### Mean nearest-neighbour distance and band gap of crystals of space group R32, calculated values

I computed the mean nearest-neighbour distance and band gap for 13 crystals of space group R32 with PBE, using the unnamed plane-wave code, and collect the results in the following table.

<table>
<tr><th>crystal</th><th>mean nearest-neighbour distance (Å)</th><th>band gap (eV)</th></tr>
<tr><td>BaLa2TiO6</td><td>2.11</td><td>2.30</td></tr>
<tr><td>YGaO3</td><td>2.09</td><td>3.02</td></tr>
<tr><td>InPO3</td><td>2.11</td><td>1.09</td></tr>
<tr><td>Zr3Mo3Bi2</td><td>2.78</td><td>0.00</td></tr>
<tr><td>Sr3LaSi8</td><td>2.67</td><td>0.00</td></tr>
<tr><td>Cd5Sn</td><td>3.14</td><td>0.00</td></tr>
<tr><td>YAlO3</td><td>2.03</td><td>4.14</td></tr>
<tr><td>YInO3</td><td>2.20</td><td>2.54</td></tr>
<tr><td>YTlO3</td><td>2.25</td><td>1.06</td></tr>
<tr><td>Zr3TeS2</td><td>2.70</td><td>0.00</td></tr>
<tr><td>YAl2BiO6</td><td>2.00</td><td>2.64</td></tr>
<tr><td>In5Sn</td><td>3.34</td><td>0.00</td></tr>
<tr><td>SrZrTi2O6</td><td>2.04</td><td>0.00</td></tr>
</table>

Down the group, the band gap drops at every step: YAlO3 4.14 eV, YGaO3 3.02 eV, YInO3 2.54 eV, YTlO3 1.06 eV. The band gap and the mean nearest-neighbour distance tend to move in opposite directions: where the band gap is larger, the mean nearest-neighbour distance is mostly smaller. Not every pair follows this. For YInO3 the band gap is 2.54 eV and for SrZrTi2O6 it is 0.00 eV, so YInO3 has the larger band gap, yet the mean nearest-neighbour distance of YInO3, 2.20 Å, is larger than that of SrZrTi2O6, 2.04 Å.